**The density, elastic constant C44 and shear modulus of crystals that contain thallium from calculation**

For each of 10 crystals that contain thallium, we calculated the density, elastic constant C44 and shear modulus with PBE, using the unnamed plane-wave code, and the results are collected in the table below.

| crystal | structure | density (g/cm³) | C44 (GPa) | shear modulus (GPa) |
|---|---|---|---|---|
| TlI | rock salt | 6.1 | 3.1 | 6 |
| RbTlSnF6 | P3m1 | 5.2 | 4.1 | 6 |
| TlBr | rock salt | 6.1 | 3.7 | 6 |
| TlCl | rock salt | 5.7 | 4.2 | 7 |
| TlSbO3 | R-3 | 5.9 | 1.8 | 11 |
| Sc3Tl | Cu3Au type | 6.0 | 32.2 | 28 |
| ScTl3C3 | P6_3/mmc | 9.3 | 31.5 | 36 |
| YTlO3 | R32 | 7.5 | 33.9 | 38 |
| ScZnTlO4 | R3m | 6.6 | 42.1 | 43 |
| ZnGaTlO4 | R3m | 7.5 | 47.5 | 45 |

ScTl3C3 stands out with the highest density in the table (9.3 g/cm³), while the lowest density belongs to RbTlSnF6 (5.2 g/cm³). A higher shear modulus and a higher density tend to go together in these crystals, even if not every crystal fits the pattern. Not every pair follows this pattern. Compare TlSbO3 and TlI: TlSbO3 has the higher shear modulus, 11 GPa to 6 GPa, and still its density, 5.9 g/cm³, is lower than the 6.1 g/cm³ of TlI.